# Calculated transverse speed of sound and shear modulus of crystals of space group P2_1/m

The table below gives calculated values of the transverse speed of sound and shear modulus for 10 crystals of space group P2_1/m. All calculations used PET-OMAD-S as implemented in UPET 0.3.1.

\begin{tabular}{lrr}
\hline
crystal & transverse speed of sound (km/s) & shear modulus (GPa) \\
\hline
In6Te7 & 1.401 & 13 \\
YSc2N3 & 5.305 & 141 \\
WMoO6 & 3.805 & 81 \\
Al2AsP & 3.353 & 33 \\
Si2SnN4 & 3.749 & 62 \\
TaNb & 1.331 & 23 \\
ScGaInN3 & 3.857 & 101 \\
In6Se7 & 1.640 & 17 \\
NbMo & 2.492 & 60 \\
Zr2SiGe & 3.471 & 80 \\
\hline
\end{tabular}

With few exceptions, the shear modulus is higher where the transverse speed of sound is higher. One departure from this trend involves In6Te7 and TaNb: although the transverse speed of sound of In6Te7 is higher (1.401 km/s versus 1.331 km/s), its shear modulus, 13 GPa, is lower than that of TaNb, 23 GPa.